### The minimum direct gap and mean nearest-neighbour distance of sheets that contain fluorine

Using SIESTA 5.4.2, the minimum direct gap and mean nearest-neighbour distance of 6 sheets that contain fluorine were calculated with LDA. The results are set out in the table below.

| crystal | form | minimum direct gap (eV) | mean nearest-neighbour distance (Å) |
|---|---|---|---|
| PbClF | single layer | 4.071 | 2.65 |
| PbBrF | single layer | 3.338 | 2.70 |
| CdF2 | turned 180°, F over Cd | 3.165 | 2.23 |
| TlF | 2 layers | 3.018 | 2.44 |
| PtAsF | single layer | 2.029 | 2.31 |
| PbF4 | 3 layers | 1.729 | 2.05 |

Of all the crystals listed, PbClF has the largest minimum direct gap (4.071 eV) and PbF4 the smallest (1.729 eV). By and large, minimum direct gap and mean nearest-neighbour distance rise together in this table, with a larger minimum direct gap usually meaning a larger mean nearest-neighbour distance. An exception is PbClF: its minimum direct gap is larger than that of PbBrF (4.071 eV against 3.338 eV), yet its mean nearest-neighbour distance is smaller (2.65 Å against 2.70 Å).